What follows are calculated maximum shift of a host atom and gap between filled and empty levels for 8 point defects in crystals that contain tungsten. I did the calculations in VASP at the PBE+D3(BJ) level.

| crystal | crystal structure | defect | max. shift of a host atom (Å) | gap between filled and empty levels (eV) |
|---|---|---|---|---|
| WMoTe2Se2 | P3m1 | Te-on-Se antisite (next to 3 Mo), cell of 24 atoms | 0.053 | 0.580 |
| WMoSe4 | P-6m2 | W-on-Mo antisite, +0.75% biaxial strain in the (0001) plane, cell of 24 atoms | 0.005 | 0.787 |
| WSeS | P-6m2 | Se-on-W antisite (next to 3 S and 3 Se), cell of 36 atoms | 0.195 | 0.000 |
| W3MoSe3S5 | P3m1 | Cu interstitial, cell of 37 atoms | 0.236 | 0.000 |
| WMoSe2S2 | P-6m2 | S-on-Mo antisite, cell of 24 atoms | 0.097 | 0.000 |
| W3Se2S4 | P3m1 | Se-on-S antisite (site 4 of 4), cell of 36 atoms | 0.032 | 0.736 |
| W3MoTe4S4 | P3m1 | S-on-W antisite (site 2 of 3), cell of 36 atoms | 0.238 | 0.000 |
| WMo3Se8 | Pmm2 | W-on-Mo antisite (site 1 of 3), cell of 24 atoms | 0.005 | 0.761 |

Split by whether they contain sulfur, the crystals give mean maximum shifts of a host atom of 0.160 Å (those 5) and 0.021 Å (the rest). As far as I can see, gap between filled and empty levels tends to drop as maximum shift of a host atom rises in this set.